**Crystals that contain lead: elastic constant C13 and maximum zone-centre phonon frequency without LO shift**

Listed are 16 crystals that contain lead with their elastic constant C13 and maximum zone-centre phonon frequency without LO shift, as calculated with PET-MAD-S 1.6 in UPET. The mean atomic mass is derived from the formula rather than computed.

| crystal | C13 (GPa) | max. phonon at Γ, no LO shift (cm⁻¹) | mean atomic mass (u) |
|---|---|---|---|
| Zr10AlGaPb6 (P-31m) | 48 | 327.7 | 125.12 |
| LaIrPb3 (I4mm) | 47 | 178.9 | 190.55 |
| ZnPb2Se3 (P-3m1) | 44 | 168.1 | 119.45 |
| CdPbSe2 (R-3m) | 43 | 155.6 | 119.39 |
| BeSn2PbAs4 (I-4) | 42 | 432.9 | 94.17 |
| SiPbP2 (I-42d) | 40 | 490.3 | 74.31 |
| Si3Ge5Pb2 (R3m) | 36 | 393.1 | 86.18 |
| CdSiPb (P6_3/mmc) | 36 | 170.3 | 115.90 |
| Si6GePb (P3m1) | 34 | 481.5 | 56.04 |
| SiSnPb2As4 (I-4) | 34 | 385.3 | 107.61 |
| Cd2SnPb2Te5 (R3m) | 32 | 128.4 | 139.59 |
| BaPbCl2F2 (R-3m) | 29 | 216.4 | 75.57 |
| Ge7Pb (P3m1) | 29 | 275.2 | 89.45 |
| CaAl4PbS8 (P422) | 20 | 523.7 | 43.69 |
| Pb2SbI (P3m1) | 16 | 122.2 | 165.76 |
| PtPb3TeSe3 (P4/mmm) | 14 | 128.6 | 147.65 |

In this set, the mean atomic mass does not follow the elastic constant C13 in any clear way. Of the crystals listed, Zr10AlGaPb6 has the highest elastic constant C13 (48 GPa) and PtPb3TeSe3 the lowest elastic constant C13 (14 GPa).